# Results for crystals that contain germanium, band gaps

Here are the calculated band gaps for 12 crystals that contain germanium, obtained with HSE06 in VASP. The structures used here were relaxed beforehand with PBEsol. The mean atomic mass in the table is not a calculated result. It follows from the formula.

```
crystal          structure  mean atomic mass (u)  band gap (eV)
TiPdGe        half-Heusler                    76           1.01
Sc2Ge2Te3Se2            Cm                    86           0.82
Ti3GeO8               Immm                    29           3.05
GeSnTe2              Fd-3m                   112           0.34
HfGe5N8               R-3m                    47           2.23
Hf3GeO8               Immm                    61           3.93
Si3Ge2Sn              Imm2                    58           0.91
GeSb2Te4             I-4m2                   118           0.00
CrGe2Se3              Immm                    72           0.00
Hf2SiGeO8             P2/m                    49           3.50
Si8GeSnC10              Pm                    27           1.92
ZnCu2GeS4              I-4                    49           1.91
```

Of the crystals, 3 contain oxygen. Their mean band gap is 3.49 eV, that of the others 1.02 eV. In most cases, the crystal with the higher mean atomic mass has the smaller band gap. Hf3GeO8 and Si8GeSnC10 go against this. The mean atomic mass of Hf3GeO8 is higher (61 u against 27 u), but its band gap is larger (3.93 eV against 1.92 eV). Sc2Ge2Te3Se2 and CrGe2Se3 do not fit the tendency either. With 86 u, the mean atomic mass of Sc2Ge2Te3Se2 is higher than the 72 u of CrGe2Se3, but the band gap of Sc2Ge2Te3Se2 is larger, at 0.82 eV against 0.00 eV.